Below are calculated values of longitudinal speed of sound, Poisson's ratio, shear modulus and transverse speed of sound for 10 crystals of space group P4/mmm. The calculations used PET-OMat-S in UPET.

| crystal | longitudinal speed of sound (km/s) | Poisson's ratio | shear modulus (GPa) | transverse speed of sound (km/s) |
|---|---|---|---|---|
| Li2InSb | 3.5 | 0.285 | 18.32 | 1.90 |
| Al2CuAg | 4.4 | 0.399 | 20.10 | 1.81 |
| Zn2TeSe | 4.0 | 0.299 | 29.99 | 2.16 |
| CoCu2Ag | 4.6 | 0.346 | 45.50 | 2.21 |
| CoAu | 3.8 | 0.358 | 47.56 | 1.81 |
| Mg3BN3 | 8.2 | 0.287 | 54.78 | 4.43 |
| NbGaCo2 | 5.6 | 0.326 | 73.20 | 2.87 |
| NbIn2Ni9 | 5.4 | 0.305 | 76.84 | 2.89 |
| Ti2Al12WMo | 6.9 | 0.229 | 79.10 | 4.10 |
| Nb2Ru9Mo | 6.1 | 0.298 | 122.47 | 3.30 |

Of all entries, Mg3BN3 shows the highest longitudinal speed of sound (8.2 km/s). The lowest longitudinal speed of sound belongs to Li2InSb (3.5 km/s). Crystals with a higher transverse speed of sound mostly have a higher longitudinal speed of sound as well. The tendency has exceptions. Li2InSb has a higher transverse speed of sound than Al2CuAg, at 1.90 km/s against 1.81 km/s. Yet its longitudinal speed of sound is lower, at 3.5 km/s against 4.4 km/s.